**Band gap, ionisation energy and electron affinity of films with (11-20) faces**

Listed are 15 films with (11-20) faces with their band gap, ionisation energy and electron affinity, all computed at the PBE level in GPAW 26.7.0. Structures had been relaxed with PBEsol before these calculations.

| crystal | crystal structure | film | band gap (eV) | ionisation energy (eV) | electron affinity (eV) |
|---|---|---|---|---|---|
| Al2GaN3(11-20) | P3m1 | 9.4 Å | 2.28 | 5.675 | 3.39 |
| Ag2IBr(11-20) | R3m | 4.5 Å | 2.07 | 5.433 | 3.37 |
| AlInP2(11-20) | P3m1 | 6.0 Å | 1.17 | 5.497 | 4.33 |
| Na2YBiS4(11-20) | – | 8 Å, Y at the surface | 2.69 | 5.009 | 2.32 |
| Al2AsP(11-20) | R3m | 9.9 Å | 0.83 | 5.478 | 4.64 |
| TiO2(11-20) | P6_222 | 6.7 Å | 2.68 | 6.837 | 4.16 |
| InAlN2(11-20) | R3m | 6.6 Å | 1.06 | 5.276 | 4.22 |
| Al2PN(11-20) | R3m | 5.2 Å | 0.83 | 5.193 | 4.36 |
| SnPbSe2(11-20) | R-3m | 8.5 Å | 0.81 | 4.525 | 3.71 |
| HgCdTe2(11-20) | P3m1 | 9.2 Å | 1.27 | 5.130 | 3.86 |
| CdZnS2(11-20) | R3m | 5.9 Å | 2.13 | 5.947 | 3.81 |
| Cd3TeSe2(11-20) | P3m1 | 8.8 Å | 1.42 | 5.518 | 4.09 |
| AuSbTe2(11-20) | R3m | 4.2 Å | 0.15 | 3.669 | 3.51 |
| AlGaAsN(11-20) | P3m1 | 5.3 Å | 0.54 | 4.990 | 4.45 |
| InAs(11-20) | wurtzite | 12.9 Å | 0.75 | 4.944 | 4.20 |

A higher ionisation energy tends to go with a larger band gap. AlInP2(11-20) is an exception: its ionisation energy is higher than that of Na2YBiS4(11-20) (5.497 eV against 5.009 eV), yet its band gap is smaller (1.17 eV against 2.69 eV). Na2YBiS4(11-20) and AlGaAsN(11-20) have nearly the same ionisation energy (5.009 eV and 4.990 eV) but clearly different band gap (2.69 eV and 0.54 eV).